**Crystals of space group P3m1 that contain nitrogen: band gap, elastic constant C44 and elastic constant C13**

Below, the table shows the band gap, elastic constant C44 and elastic constant C13 of 10 crystals of space group P3m1 that contain nitrogen, as we calculate them with HSE06 in the unnamed code.

| crystal | band gap (eV) | C44 (GPa) | C13 (GPa) |
|---|---|---|---|
| MgHfN2 | 3.5 | 34.8 | 75 |
| MgZrN2 | 3.3 | 36.1 | 75 |
| ZrZnN2 | 3.2 | 57.4 | 92 |
| MgTiN2 | 2.6 | 11.1 | 77 |
| ZrCdN2 | 2.4 | 30.1 | 92 |
| NbVN2 | 0.0 | 42.9 | 214 |
| ZrCuN2 | 0.0 | 34.9 | 99 |
| NbGaN2 | 0.0 | 17.6 | 131 |
| WMoN2 | 0.0 | 55.5 | 271 |
| AlWN2 | 0.0 | 81.2 | 162 |

Crystals with a larger band gap tend to have a lower elastic constant C13. The trend breaks for ZrZnN2 and MgTiN2. Although the band gap of ZrZnN2 is larger (3.2 eV, compared with 2.6 eV for MgTiN2), the elastic constant C13 of ZrZnN2 is higher (92 GPa, compared with 77 GPa).